### Films that contain oxygen: calculated electron affinity, band gap and mean nearest-neighbour distance

Below are calculated values of the electron affinity, band gap and mean nearest-neighbour distance for 17 films that contain oxygen, obtained with PBEsol in CP2K 2026.2.

| crystal | crystal structure | film | electron affinity (eV) | band gap (eV) | mean nearest-neighbour distance (Å) |
|---|---|---|---|---|---|
| LiScO2(001) | P4_12_12 | 9.9 Å | 1.6 | 3.554 | 1.9289 |
| Sr2TiO4(100) | I4/mmm | 7.7 Å | 1.6 | 2.358 | 2.0751 |
| HfO2(100) | P4_2/nmc | 12.4 Å | 1.8 | 3.700 | 2.0291 |
| La2Zn2SbAsO2(100) | – | 8 Å, As at the surface | 2.0 | 0.749 | 2.4079 |
| LaTaO4(010) | P2/c | 5.7 Å | 2.5 | 4.352 | 1.9574 |
| AlPO4(110) | C222_1 | 10.2 Å | 3.3 | 5.020 | 1.5859 |
| Ta2O5(010) | Cmmm | 6.6 Å | 3.7 | 1.898 | 1.9137 |
| LaVO4(110) | I4_1/amd | 7.9 Å | 4.2 | 2.863 | 1.8354 |
| Ga2O3(0001) | R-3c | 6.7 Å | 4.5 | 2.920 | 1.8797 |
| V2CdO6(010) | C2/m | 3.6 Å | 4.9 | 2.518 | 1.7470 |
| TiO2(001) | I4_1/amd | 19.1 Å | 4.9 | 1.337 | 1.9328 |
| ZnCdO2(010) | Pmc2_1 | 12.0 Å | 5.2 | 0.426 | 2.0053 |
| ZnO(110) | P4_2/mnm | 17.6 Å | 5.3 | 0.829 | 1.9279 |
| CdO(11-20) | wurtzite | 7.3 Å | 5.3 | 0.706 | 2.1448 |
| VAlO4(100) | I-4m2 | 7.4 Å | 6.2 | 1.555 | 1.7615 |
| GeSnO4(010) | Cmmm | 10.0 Å | 6.8 | 0.598 | 1.9605 |
| SnO2(001) | Pa-3 | 10.3 Å | 7.0 | 0.387 | 2.0723 |

Across the table, the band gap ranges from 0.387 eV for SnO2(001) to 5.020 eV for AlPO4(110). The band gap and the electron affinity broadly move in opposite directions: a larger band gap usually comes with a smaller electron affinity. V2CdO6(010) and La2Zn2SbAsO2(100) run against this tendency. Although the band gap of V2CdO6(010) is larger, 2.518 eV as against 0.749 eV, its electron affinity (4.9 eV) is larger than that of La2Zn2SbAsO2(100) (2.0 eV). The 3 crystals that contain zinc have a mean band gap of 0.668 eV, compared with 2.412 eV for the others.